# Comparison of density of states near the Fermi level, mean nearest-neighbour distance and surface energy across films that contain lead

Calculations with r2SCAN in VASP 6.6.1 gave the density of states near the Fermi level, mean nearest-neighbour distance and surface energy of the 9 films that contain lead shown below.

```
crystal         crystal structure    film  DOS within 0.2 eV of the Fermi level (states/eV per atom)  mean nearest-neighbour distance (Å)  surface energy (J/m²)
GePb2C(11-20)                 R3m   6.1 Å                                                       0.32                                 2.19                 -0.130
Mg2Pb(10-10)            CdI2 type   5.9 Å                                                       0.35                                 2.96                  0.517
GePb3C2(11-20)               P3m1   7.8 Å                                                       0.35                                 2.31                  0.619
Y2Pd2Pb(100)               P4/mbm  11.6 Å                                                       0.47                                 2.86                  1.219
BaPb3(0001)                  R-3m  14.3 Å                                                       0.48                                 3.37                  0.373
RhPb2(101)                 I4/mcm   8.8 Å                                                       0.54                                 2.78                  0.581
Lu2Pd2Pb(100)              P4/mbm   7.7 Å                                                       0.55                                 2.84                  1.247
RhPb(10-10)                P6/mmm   8.2 Å                                                       0.78                                 2.73                  0.969
Ti3Pb(0001)              P6_3/mmc   4.7 Å                                                       1.91                                 2.78                  1.453
```

No crystal in the table exceeds the density of states near the Fermi level of Ti3Pb(0001), which is 1.91 states/eV per atom. None falls below that of GePb2C(11-20), which is 0.32 states/eV per atom. Where the density of states near the Fermi level is higher, the surface energy is mostly higher too. BaPb3(0001) and GePb3C2(11-20) depart from this. BaPb3(0001) has the higher density of states near the Fermi level (0.48 states/eV per atom against 0.35 states/eV per atom), yet its surface energy is lower (0.373 J/m² against 0.619 J/m²). The density of states near the Fermi level hardly separates RhPb2(101) (0.54 states/eV per atom) from Lu2Pd2Pb(100) (0.55 states/eV per atom). Their surface energies, 0.581 J/m² and 1.247 J/m², differ distinctly.